For 10 crystals of space group P1 we list here the band gaps, which were obtained from calculations with LDA, carried out in VASP. The mean atomic mass in the table is not a result of the calculations but follows directly from the chemical formula.

```
crystal     band gap (eV)  mean atomic mass (u)
TiSi16                0.0                 29.25
PtSn2                 0.0                144.17
GaIn2SbAs2            0.1                 95.16
Si16O                 0.3                 27.37
LiH21O11              2.8                  6.18
BN                    3.5                 12.41
H4CN2O                3.8                  7.51
H6CSO                 3.9                  7.35
H3C2ClF4              5.2                 13.85
H                     8.4                  1.01
```

Among the 5 crystals that contain hydrogen, the band gap is 4.8 eV on average, while the remaining crystals give a mean of 0.8 eV. A tendency can be seen between the two properties, in that a higher mean atomic mass usually comes with a smaller band gap. The tendency does not hold everywhere. Compared with LiH21O11, H3C2ClF4 has the higher mean atomic mass (13.85 u against 6.18 u) but a band gap that is larger, 5.2 eV against 2.8 eV.